Below we give the volumes per atom for 10 crystals that contain cobalt, as calculated with PBE in VASP. We obtain the mean atomic mass from the chemical formula, not from the calculations.

| crystal | mean atomic mass (u) | volume per atom (Å³) |
|---|---|---|
| CoMo6Se8 (R-3) | 84.4 | 20.0 |
| Sm4CoPd4As5 (Cmcm) | 104.3 | 20.0 |
| TbHoCoGe2 (C2/m) | 105.6 | 19.8 |
| HoCo2As2 (P4/nmm) | 86.5 | 15.6 |
| Sc5Co4Si6 (Immm) | 41.9 | 15.3 |
| TiNbCo2 (P4/mmm) | 64.7 | 13.5 |
| Ho4Co13B4 (Cmmm) | 70.0 | 13.3 |
| Ga2FeCo2 (Pmma) | 62.6 | 13.2 |
| MnFeCoSi (I-4) | 49.5 | 11.9 |
| Co2Cu2RhB2 (Pbam) | 52.8 | 10.1 |

With almost equal volume per atom, 15.6 Å³ for HoCo2As2 and 15.3 Å³ for Sc5Co4Si6, the two crystals still differ clearly in mean atomic mass: 86.5 u against 41.9 u. The volume per atom and the mean atomic mass follow a common trend: where the volume per atom is larger, the mean atomic mass is usually higher too. Sc5Co4Si6 and Ga2FeCo2 illustrate a departure: the volume per atom is 15.3 Å³ for Sc5Co4Si6 and 13.2 Å³ for Ga2FeCo2, but the mean atomic mass of Sc5Co4Si6 (41.9 u) is lower than that of Ga2FeCo2 (62.6 u).